# Calculated defect formation energy and maximum gap near the Fermi level of point defects in crystals that contain gallium

The following table contains the defect formation energy and maximum gap near the Fermi level of 12 point defects in crystals that contain gallium. None of the values are measured. They were obtained from calculations with PBEsol in Quantum ESPRESSO.

```
crystal    crystal structure                                                                       defect  defect formation energy (eV)  max. gap near the Fermi level (eV)
Ga2InN3                 P3m1                            In-on-Ga antisite (site 4 of 4), cell of 36 atoms                           1.1                                0.43
Al2GaInP4                 Pm                                           P-on-Ga antisite, cell of 32 atoms                           2.4                                0.48
AlGaCu2O4              P-3m1                                             O interstitial, cell of 33 atoms                           0.2                                0.53
Ga2CdGeN4                I-4                                          Ge-on-Cd antisite, cell of 32 atoms                           1.8                                0.63
AlGa2P3                 P3m1                                   Al vacancy (site 1 of 2), cell of 35 atoms                           4.8                                0.88
ScAl2GaN4                 Cm                                            Sc interstitial, cell of 33 atoms                           3.9                                1.09
GaAlN2                  P3m1  Al interstitial, +1.6% biaxial strain in the (0001) plane, cell of 33 atoms                           8.2                                1.12
GaInO3                   R32                                          Ga-on-In antisite, cell of 40 atoms                          -0.7                                1.58
AlGaB4N6                  Pm                                             F interstitial, cell of 25 atoms                           2.8                                2.50
AlGa2InO6                 R3                            Al-on-Ga antisite (site 2 of 2), cell of 40 atoms                          -2.8                                2.69
ScAl2GaO6                 R3                                          Ga-on-Sc antisite, cell of 40 atoms                           4.1                                4.31
Al3GaO6                   R3                                          Al-on-Ga antisite, cell of 40 atoms                          -2.9                                4.94
```

In this table, the defect formation energy and the maximum gap near the Fermi level show no clear relation to each other. The mean maximum gap near the Fermi level is 2.81 eV among the 5 crystals that contain oxygen and 1.02 eV among those that do not. Among the crystals in the table, the Al-on-Ga antisite in Al3GaO6 has the largest maximum gap near the Fermi level, at 4.94 eV, and the In-on-Ga antisite in Ga2InN3 the smallest, at 0.43 eV.